Results on maximum atomic spin moment, volume per atom and density of states near the Fermi level for crystals that contain cobalt

So far, 10 crystals that contain cobalt have been calculated with PBEsol in the unnamed code, and their maximum atomic spin moment, volume per atom and density of states near the Fermi level are listed in the table.

```
crystal      structure  max. spin moment of an atom (μB)  volume per atom (Å³)  DOS within 0.2 eV of the Fermi level (states/eV per atom)
Al2Co3Cu3         Fmmm                               1.0                 11.28                                                      0.891
In2CoCu          P-6m2                               0.9                 16.30                                                      0.681
Al2CoPt         P4/mmm                               0.7                 12.84                                                      0.374
Fe2CoNi2           R3m                               2.4                 10.71                                                      1.141
Co3Ni4Pt          P2/m                               1.7                 11.06                                                      1.045
Co3Pt       Cu3Au type                               1.8                 11.75                                                      1.197
Co2N3            P-3m1                               0.4                  8.06                                                      0.835
Co3Ni3Ru2        P-4m2                               1.2                 11.12                                                      1.568
CoNi2PtRu4      P4/mmm                               1.3                 12.51                                                      1.364
CoPd6Pt           R-3m                               2.2                 14.36                                                      1.387
```

At 1.568 states/eV per atom, the density of states near the Fermi level of Co3Ni3Ru2 is the highest in the set, while Al2CoPt comes lowest with 0.374 states/eV per atom. Looking across the table, density of states near the Fermi level and maximum atomic spin moment tend to rise together, although the trend is not strict. For Co3Ni3Ru2 and Fe2CoNi2, things go the other way: Co3Ni3Ru2 leads in density of states near the Fermi level with 1.568 states/eV per atom against 1.141 states/eV per atom, but its maximum atomic spin moment is smaller, at 1.2 μB compared with 2.4 μB.